## Table of mean nearest-neighbour distance, band gap and work function for films with (11-20) faces that contain nitrogen

For 12 films with (11-20) faces that contain nitrogen, the table gives the mean nearest-neighbour distance, band gap and work function calculated with PBE in GPAW.

```
crystal        crystal structure   film  mean nearest-neighbour distance (Å)  band gap (eV)  work function (eV)
Ca2N(11-20)                 R-3m  9.0 Å                                2.289           0.00                 2.3
B2PN(11-20)                  R3m  4.4 Å                                1.616           0.00                 5.4
Ti2NCl(11-20)              P-6m2  9.0 Å                                2.172           0.00                 3.4
ZrRuN2(11-20)               R-3m  8.3 Å                                2.133           0.00                 3.9
HfNbCN(11-20)                R3m  6.4 Å                                2.117           0.00                 3.6
WSiN2(11-20)                P3m1  5.8 Å                                1.842           0.00                 4.7
TaFeN2(11-20)              P-6m2  8.8 Å                                1.992           0.00                 4.0
ZrMoN2(11-20)              P-6m2  3.7 Å                                2.043           0.00                 3.1
NbN(11-20)               WC type  5.9 Å                                2.115           0.00                 4.0
VN(11-20)                WC type  4.1 Å                                1.960           0.00                 4.0
Zr2CN(11-20)                R-3m  8.2 Å                                2.214           0.00                 3.1
AlWN2(11-20)                P3m1  4.5 Å                                1.879           0.00                 3.4
```

The table shows a tendency for a larger work function to go along with a smaller mean nearest-neighbour distance. Compared with AlWN2(11-20), NbN(11-20) has the larger work function (4.0 eV against 3.4 eV), yet its mean nearest-neighbour distance, at 2.115 Å against 1.879 Å, is larger.